# Calculated values for point defects in crystals that contain niobium, defect formation energy and maximum shift of a host atom

For 10 point defects in crystals that contain niobium we calculated the defect formation energy and maximum shift of a host atom with PBE, using Quantum ESPRESSO. The results are collected in the table below.

| crystal | crystal structure | defect | defect formation energy (eV) | max. shift of a host atom (Å) |
|---|---|---|---|---|
| KNb2CuO6 | R32 | Cu vacancy, cell of 39 atoms | -0.77 | 0.302 |
| NbMoCN | P3m1 | Nb-on-Mo antisite, cell of 36 atoms | -0.68 | 0.029 |
| HfNbO4 | P-4m2 | Li interstitial, cell of 25 atoms | 1.10 | 0.240 |
| Ti3NbN4 | P4/mmm | N vacancy (next to 1 Nb and 5 Ti), cell of 31 atoms | 2.33 | 0.070 |
| NbPd2MoSi2 | Pmn2_1 | Si-on-Nb antisite, cell of 24 atoms | 2.43 | 0.161 |
| NbS2 | – | Nb vacancy, sheet, cell of 35 atoms | 2.85 | 0.198 |
| Ti3NbAl2C2 | P3m1 | Nb interstitial, cell of 33 atoms | 3.79 | 3.336 |
| Ta3NbC4 | Cmmm | Nb vacancy, cell of 31 atoms | 4.06 | 0.078 |
| NaLiNb2O6 | R3 | Na vacancy, cell of 39 atoms | 4.37 | 0.085 |
| K2TaNbO6 | P4/mmm | K interstitial, cell of 31 atoms | 5.23 | 0.502 |

The largest maximum shift of a host atom in the table belongs to the Nb interstitial in Ti3NbAl2C2, and the smallest maximum shift of a host atom belongs to the Nb-on-Mo antisite in NbMoCN. No clear trend links maximum shift of a host atom to defect formation energy in this set of crystals. The pure elements serve as the source and sink for exchanged atoms, and all defects are neutral.